### Calculated bulk modulus, mean nearest-neighbour distance, Young's modulus and elastic constant C33 for crystals of space group P6_3/mmc

The table below lists the bulk modulus, mean nearest-neighbour distance, Young's modulus and elastic constant C33 of 9 crystals of space group P6_3/mmc, all calculated with r2SCAN in the unnamed code.

\begin{tabular}{lrrrr}
\hline
crystal & bulk modulus (GPa) & mean nearest-neighbour distance (Å) & Young's modulus (GPa) & C33 (GPa) \\
\hline
Ti3SiC2 & 192 & 2.21 & 357.6 & 371 \\
Zr2AlC & 131 & 2.49 & 236.4 & 239 \\
MnAl2Si & 153 & 2.46 & 236.2 & 264 \\
AlCuO2 & 188 & 1.87 & 229.4 & 599 \\
Nb2SnC & 171 & 2.40 & 221.6 & 272 \\
NbPbS2 & 77 & 2.60 & 76.1 & 188 \\
Na2S & 31 & 2.82 & 29.8 & 35 \\
Na2Se & 28 & 2.94 & 28.3 & 32 \\
Na2Te & 22 & 3.16 & 21.9 & 27 \\
\hline
\end{tabular}

The bulk modulus runs from 22 GPa for Na2Te up to 192 GPa for Ti3SiC2. As a rule, though with exceptions, the bulk modulus is lower where the mean nearest-neighbour distance is larger. Compare Ti3SiC2 and AlCuO2: Ti3SiC2 has a mean nearest-neighbour distance of 2.21 Å and AlCuO2 one of 1.87 Å, so Ti3SiC2 has the larger mean nearest-neighbour distance. Its bulk modulus is higher, though: 192 GPa for Ti3SiC2, 188 GPa for AlCuO2.